Calculated density of states near the Fermi level and maximum zone-centre phonon frequency without LO shift of crystals of three elements

The table below lists the density of states near the Fermi level and maximum zone-centre phonon frequency without LO shift of 20 crystals of three elements. All values were calculated with r2SCAN using the unnamed code.

```
crystal                    DOS within 0.2 eV of the Fermi level (states/eV per atom)  max. phonon at Γ, no LO shift (cm⁻¹)
AlCuRu2 (Heusler)                                                                1.2                                 337.2
AlInPt6 (P4/mmm)                                                                 0.7                                 243.3
InNi3N (Pm-3m)                                                                   0.3                                 530.3
CuSiP2 (I-42d)                                                                   0.5                                 465.9
Sc3InN (Pm-3m)                                                                   0.5                                 476.2
AlCuPt2 (I4/mmm)                                                                 0.2                                 281.9
ScWO4 (Cmmm)                                                                     0.3                                 837.9
AlInIr6 (P4/mmm)                                                                 1.0                                 276.5
HfCu2P2 (P-3m1)                                                                  0.1                                 359.7
AlCuPd2 (I4/mmm)                                                                 0.2                                 274.6
TaSiC2 (P-4m2)                                                                   0.5                                 727.6
BaNbO3 (cubic perovskite)                                                        0.3                                 522.7
AlInAu6 (P4/mmm)                                                                 0.3                                 186.4
Al3AsN2 (I-4m2)                                                                  0.0                                 639.0
LuWO4 (Cmmm)                                                                     0.4                                 819.2
SiGe2Pb3 (P3m1)                                                                  0.1                                 290.4
SiSnP2 (I-42d)                                                                   0.1                                 482.2
LaWO4 (Cmmm)                                                                     0.4                                 801.0
Er3InN (Pm-3m)                                                                   1.5                                 366.3
Y3InN (Pm-3m)                                                                    0.4                                 404.1
```

In this table the maximum zone-centre phonon frequency without LO shift and the density of states near the Fermi level show no clear relation to each other. Although AlInIr6 and AlCuPd2 differ little in maximum zone-centre phonon frequency without LO shift (276.5 cm⁻¹ against 274.6 cm⁻¹), their densities of states near the Fermi level are clearly apart: 1.0 states/eV per atom against 0.2 states/eV per atom.